The table lists density of states near the Fermi level, mean nearest-neighbour distance and work function for 8 films with (111) faces. I calculated every value with PBEsol, running VASP.

| crystal | crystal structure | film | DOS within 0.2 eV of the Fermi level (states/eV per atom) | mean nearest-neighbour distance (Å) | work function (eV) |
|---|---|---|---|---|---|
| ZnPt3(111) | Cu3Au type | 6.7 Å | 0.991 | 2.704 | 5.34 |
| Ru(111) | fcc | 13.0 Å | 1.260 | 2.611 | 5.12 |
| MgZr6Sn(111) | – | 10 Å, Sn at the surface | 1.360 | 3.035 | 4.14 |
| LaInPb2(111) | – | 8 Å, Pb at the surface | 0.497 | 3.286 | 3.70 |
| Ta2Nb7(111) | – | 8 Å, Ta at the surface | 1.247 | 2.677 | 3.91 |
| ZrTa(111) | – | 10 Å, Ta at the surface | 1.756 | 2.919 | 4.61 |
| Al3Rh(111) | Cu3Au type | 6.7 Å | 0.422 | 2.656 | 4.46 |
| Fe(111) | fcc | 7.9 Å | 1.409 | 2.400 | 5.36 |

In terms of mean nearest-neighbour distance, the range runs from 2.400 Å for Fe(111) up to 3.286 Å for LaInPb2(111). Broadly speaking, a crystal with a larger work function has a smaller mean nearest-neighbour distance, but the pattern is not strict. ZnPt3(111) and Al3Rh(111) go the other way. The work function is 5.34 eV for ZnPt3(111) and 4.46 eV for Al3Rh(111), so larger for ZnPt3(111), but the mean nearest-neighbour distance of ZnPt3(111) is larger, 2.704 Å against 2.656 Å.